### Computed maximum atomic spin moments of crystals that contain platinum

The following table covers 8 crystals that contain platinum and gives their maximum atomic spin moments as calculated with PW91 in FLEUR. The crystal structures come from an earlier relaxation with PBE. The mean atomic mass does not come from the calculations. It follows directly from the formula.

| crystal | mean atomic mass (u) | max. spin moment of an atom (μB) |
|---|---|---|
| MnPt3 (Cu3Au type) | 160.0 | 3.9 |
| NiPt (P4/mmm) | 126.9 | 0.8 |
| Fe4CoNi2Pt (P4/mmm) | 74.3 | 2.8 |
| MnCoPd3Pt3 (Pmm2) | 127.3 | 3.9 |
| Pt2RhIrO8 (Immm) | 67.8 | 0.1 |
| Fe2Ni9Pt (P-3m1) | 69.6 | 2.9 |
| Co2Ni9Pt (P-3m1) | 70.1 | 1.9 |
| FePt3 (Cu3Au type) | 160.3 | 3.3 |

The maximum atomic spin moment and the mean atomic mass mostly increase together across the table. One exception is Fe2Ni9Pt compared with NiPt. Its maximum atomic spin moment is larger (2.9 μB against 0.8 μB), while its mean atomic mass is lower (69.6 u against 126.9 u).